Using MACE 0.3.16 and MACE-MPA-0, the volumes per atom were calculated for 7 crystals of space group P4/mmm, as listed in the table below. Keep in mind that the mean atomic mass comes straight from the formula, not from the calculations.

\begin{tabular}{lrr}
\hline
crystal & mean atomic mass (u) & volume per atom (Å³) \\
\hline
CuHgPb2O4 & 92.8 & 17.1 \\
La2AlGaSe6 & 84.8 & 24.2 \\
ZrSn2Pb3O9 & 72.9 & 14.3 \\
TaAl5Rh4 & 72.8 & 14.1 \\
ScTiCu2 & 55.0 & 16.0 \\
La2TiFeO6 & 47.8 & 12.4 \\
Ti2AlAgO6 & 32.7 & 11.3 \\
\hline
\end{tabular}

The mean atomic mass mostly rises along with the volume per atom. It does not hold for La2AlGaSe6 and CuHgPb2O4. Here the crystal with the larger volume per atom, La2AlGaSe6 (24.2 Å³ against 17.1 Å³), is also the one whose mean atomic mass is lower (84.8 u against 92.8 u).